### Bismuth-doped crystals: change in volume per atom and distance to the site's neighbours

Below are 11 bismuth-doped crystals. The columns give their change in volume per atom and distance to the site's neighbours. These values come from PET-OMAD-S calculations in UPET.

```
crystal     crystal structure                      defect  change in volume (%)  mean distance to neighbours (Å)
TlAgTe                   Pnma  Bi-doped, cell of 24 atoms                  0.09                             2.89
TaNb2Ru2W                P4mm  Bi-doped, cell of 24 atoms                  1.43                             2.84
ZrCo6Ge6               P6/mmm  Bi-doped, cell of 39 atoms                  2.17                             2.55
Sn3TeSe2                P-3m1  Bi-doped, cell of 24 atoms                 −0.48                             3.09
AlCd2AgTe4               Pmm2  Bi-doped, cell of 32 atoms                  0.32                             2.76
Nb3Pb                   Pm-3n  Bi-doped, cell of 32 atoms                  0.00                             2.97
AuSb2                    Pa-3  Bi-doped, cell of 24 atoms                  0.67                             2.88
IrO2                 P4_2/mnm  Bi-doped, cell of 24 atoms                  4.75                             2.15
Si4GeC                   P3m1  Bi-doped, cell of 24 atoms                  3.20                             2.32
BaNbS3               P6_3/mmc  Bi-doped, cell of 30 atoms                  4.72                             2.73
Si5Ge                   P-3m1  Bi-doped, cell of 36 atoms                  1.96                             2.64
```

The change in volume per atom ranges from −0.48 % to 4.75 %. The low end is Bi-doped Sn3TeSe2. The high end is Bi-doped IrO2. The distance to the site's neighbours mostly falls as the change in volume per atom grows. A few crystals may break this pattern.

Bi-doped BaNbS3 and Bi-doped ZrCo6Ge6 go against this tendency. Bi-doped BaNbS3 has the larger change in volume per atom, 4.72 % against 2.17 %. Yet its distance to the site's neighbours is larger, 2.73 Å against 2.55 Å. A similar change in volume per atom does not mean a similar distance to the site's neighbours. Bi-doped IrO2 and Bi-doped BaNbS3 show this. Their changes in volume per atom are 4.75 % and 4.72 %, their distances to the site's neighbours 2.15 Å and 2.73 Å. The 3 crystals that contain tellurium have a mean change in volume per atom of −0.02 %. The remaining crystals average 2.36 %.